Listed here are 14 point defects in crystals that contain zirconium with their distance to the site's neighbours, change in volume per atom and substitution energy. These are calculated values, obtained with MACE-MPA-0 in MACE, not measurements.

```
crystal,crystal structure,defect,mean distance to neighbours (Å),change in volume (%),substitution energy (eV)
ZrGeO4,I4_1/a,"Si-doped, cell of 24 atoms",1.6824,-1.338,-3.0
ZrO2,P4_2/nmc,"Ti-doped, cell of 24 atoms",1.8930,-2.253,1.2
Zr2HfSnS2O6,Fmm2,"Ti-doped, cell of 24 atoms",1.9083,-2.055,1.0
ZrHfO4,I-4m2,"Ta-doped, cell of 30 atoms",2.0241,-1.128,2.1
Zr2SiGeO8,I-4,"Hf-doped, cell of 24 atoms",2.2215,-0.778,-0.5
ZrHf2CN2,I4/mmm,"Mo-doped, cell of 30 atoms",2.2534,-1.392,2.0
ZrHf3C4,R-3m,"Nb-doped, cell of 32 atoms",2.3016,-0.678,0.9
ZrTiN2,P4/mmm,"P-doped, cell of 32 atoms",2.3638,2.404,2.7
Zr2HfCN2,P3m1,"O-doped, cell of 24 atoms",2.3685,0.229,-1.6
Zr4C3N,R-3m,"B-doped, cell of 32 atoms",2.3784,1.227,2.9
Zr3O,R-3c,"Cl-doped, cell of 32 atoms",2.4698,1.635,4.6
ZrSe,NiAs type,"Pb-doped, cell of 36 atoms",2.9318,2.085,3.1
ZrAg5,P4/mmm,"Cu-doped, cell of 24 atoms",2.9536,-0.998,0.2
Zr4AlPb,P-6m2,"Sc-doped, cell of 36 atoms",3.1380,0.007,-0.1
```

Broadly, the distance to the site's neighbours follows the change in volume per atom: a larger change in volume per atom mostly goes with a larger distance to the site's neighbours. Compare P-doped ZrTiN2 with Cu-doped ZrAg5: the change in volume per atom of P-doped ZrTiN2 is larger (2.404 % against −0.998 %), while its distance to the site's neighbours is smaller (2.3638 Å against 2.9536 Å). This runs against the tendency. Only neutral defects are included. Their energies are given for exchange of atoms with the pure elements.